9 single layers with their electron affinity, ionisation energy and minimum direct gap, calculated with HSEsol in VASP. Prior structure relaxation: LDA.

| crystal | electron affinity (eV) | ionisation energy (eV) | minimum direct gap (eV) |
|---|---|---|---|
| Pb2SeS | 2.85 | 4.666 | 1.814 |
| Ge2SeS | 3.09 | 4.600 | 1.517 |
| Sn2SeS | 3.11 | 4.612 | 1.536 |
| WMoSe4 | 3.57 | 5.672 | 2.128 |
| GeS | 4.26 | 5.231 | 1.075 |
| Cd2SeS | 4.40 | 5.574 | 2.449 |
| BiSBr | 4.98 | 7.108 | 2.321 |
| HfSnS4 | 6.10 | 7.141 | 1.900 |
| ZrSnS4 | 6.12 | 7.132 | 1.791 |

Mostly, a crystal with a higher ionisation energy also has a larger electron affinity. Against the trend, Pb2SeS has a higher ionisation energy than Ge2SeS, 4.666 eV against 4.600 eV, while its electron affinity of 2.85 eV is smaller than the 3.09 eV of Ge2SeS.

Electron affinity is largest for ZrSnS4 (6.12 eV) and smallest for Pb2SeS (2.85 eV). Averaged over the 5 crystals that contain selenium, electron affinity is 3.40 eV. The remaining crystals average 5.37 eV.